Calculated minimum direct gaps of 8 crystals that contain lithium are given below. Method: PBEsol. Program: Quantum ESPRESSO. Mean atomic mass is fixed by the formula and is not a calculated quantity.

| crystal | minimum direct gap (eV) | mean atomic mass (u) |
|---|---|---|
| Li4IN (R-3m) | 1.9 | 28.1 |
| CaLiF3 (cubic perovskite) | 6.7 | 20.8 |
| LiAgB2H8 (P3m1) | 3.5 | 12.0 |
| LiInSe2 (P3m1) | 0.1 | 69.9 |
| Li4MgCdO4 (C2/m) | 1.7 | 22.8 |
| LiInO2 (P4_12_12) | 1.7 | 38.4 |
| LiC (I4_1/acd) | 3.4 | 9.5 |
| Li2NbBiO6 (Fm-3m) | 0.9 | 41.2 |

Mean atomic mass and minimum direct gap tend to move in opposite directions: where mean atomic mass is higher, minimum direct gap is mostly smaller. Compare CaLiF3 and LiC: mean atomic mass 20.8 u against 9.5 u, minimum direct gap 6.7 eV against 3.4 eV. Here the higher mean atomic mass comes with a minimum direct gap that is larger. CaLiF3 has the largest minimum direct gap in the table (6.7 eV), LiInSe2 the smallest (0.1 eV).